### Computed mean nearest-neighbour distance and work function of films that contain nickel

For 13 films that contain nickel we calculated the mean nearest-neighbour distance and work function with r2SCAN in VASP 6.6.1, and the table collects the results.

| crystal | crystal structure | film | mean nearest-neighbour distance (Å) | work function (eV) |
|---|---|---|---|---|
| Zr2Ni(101) | I4/mcm | 10.0 Å | 2.625 | 3.513 |
| Al2CoNi(110) | P4/mmm | 4.0 Å | 2.449 | 4.801 |
| Mg4Ni3(110) | C2/m | 11.4 Å | 2.472 | 3.620 |
| NiAs(10-10) | NiAs type | 6.2 Å | 2.353 | 5.078 |
| Ni3Ge(111) | Cu3Au type | 8.1 Å | 2.468 | 4.907 |
| NiSi(010) | Pmmn | 14.6 Å | 2.309 | 4.911 |
| CoNiSi2(010) | Pmn2_1 | 15.5 Å | 2.252 | 4.995 |
| HfNi2Si2(100) | I4/mmm | 7.4 Å | 2.336 | 4.749 |
| TiNiGe2(100) | Pmn2_1 | 5.8 Å | 2.480 | 4.556 |
| NiPdSi2(010) | Pmn2_1 | 16.1 Å | 2.336 | 4.877 |
| Al2Ni(100) | C2/m | 6.4 Å | 2.535 | 4.582 |
| NiPtSi2(110) | P4mm | 4.6 Å | 2.330 | 4.969 |
| NiAg(11-20) | WC type | 6.7 Å | 2.473 | 4.224 |

The work function and the mean nearest-neighbour distance mostly pull in opposite directions here. Where the work function is larger, the mean nearest-neighbour distance is usually smaller. NiAs(10-10) and NiSi(010) go against the trend. NiAs(10-10) has the larger work function of the two (5.078 eV versus 4.911 eV), but its mean nearest-neighbour distance of 2.353 Å is larger than the 2.309 Å we get for NiSi(010). A quick split helps here: the 5 crystals that contain silicon come to 4.900 eV in mean work function, the others to 4.410 eV.